# Computed effective electron mass and band gap in crystals of space group Pmm2 that contain oxygen

Each of the 10 crystals of space group Pmm2 that contain oxygen below was calculated with PBEsol in VASP, and the table gives the resulting effective electron mass and band gap.

```
crystal,electron mass (mₑ),band gap (eV)
Sr2LaNbO6,0.5,2.4
BaZrSnPbO6,0.5,3.1
Mg2TiSnO6,0.5,2.3
Ca2ZrTiO6,0.9,2.7
LiHf2InO6,0.5,2.2
Zr2AlAgO6,0.5,1.6
Zr2AlAuO6,0.7,1.4
SrZr2PbO6,0.6,3.4
ZrHfGe2O6,0.6,1.4
NaScHf2O6,0.8,3.0
```

In this table the band gap and the effective electron mass show no clear relation.